The table below lists the formation energy and band gap of 11 crystals that contain gallium, calculated with r2SCAN in VASP.

| crystal | structure | formation energy (eV/atom) | band gap (eV) |
|---|---|---|---|
| GaCdB4 | Pmmm | 0.49 | 0.00 |
| GaRu3Ge2 | P6_3/mmc | 0.02 | 0.00 |
| GaRu3Ge2 | P6/mmm | 0.02 | 0.00 |
| Ga2InSb2P | I-4m2 | -0.22 | 0.23 |
| AlGaFe2Co4 | P4/mmm | -0.35 | 0.00 |
| Ti4Al3Ga | Cmmm | -0.48 | 0.00 |
| Al4GaCo5 | P4/mmm | -0.50 | 0.00 |
| Al2GaInS6 | P-6m2 | -0.70 | 0.71 |
| Sc2GaN3 | I4/mmm | -1.49 | 0.85 |
| Sc3AlGaN5 | Cm | -1.59 | 1.22 |
| Ba2TaGaO6 | Fm-3m | -3.05 | 4.42 |

Looking at the formation energy, Ba2TaGaO6 is at the low end of the table with -3.05 eV/atom and GaCdB4 at the high end with 0.49 eV/atom. As a rule, the band gap goes down as the formation energy goes up, though not in every case. Ga2InSb2P does not fit this tendency. Its formation energy is higher than that of Al4GaCo5 (-0.22 eV/atom against -0.50 eV/atom), yet its band gap is larger (0.23 eV against 0.00 eV).